## Table of mean nearest-neighbour distance and density for crystals that contain zinc

This entry covers 10 crystals that contain zinc. Their mean nearest-neighbour distance and density come from r2SCAN calculations run in the unnamed code. The column for the mean atomic mass is taken from the formula rather than from the calculations.

```
crystal      structure  mean nearest-neighbour distance (Å)  density (g/cm³)  mean atomic mass (u)
Zn2Al7           P-31m                               2.7975             3.75                 35.51
Zn6GeSn           Pmm2                               2.6019             6.95                 72.95
ZnAlCu12Bi2      P-6m2                               2.5617             9.50                 79.55
Zn3CdSe4          P3m1                               2.4754             5.36                 78.05
ZnHgSeS           P3m1                               2.4596             6.44                 94.25
ZnCd3SeS3          R3m                               2.4409             4.87                 72.22
Zn2Hg2SeS3        P3m1                               2.4194             6.28                 88.39
Mg2ZnCdO4         C2/m                               2.1500             5.73                 36.30
ZnSnN2          Pca2_1                               2.0264             6.47                 53.03
Zn4GaInO7     P6_3/mmc                               1.9696             6.06                 42.93
```

Knowing the mean atomic mass of a crystal in this table tells you little about its mean nearest-neighbour distance.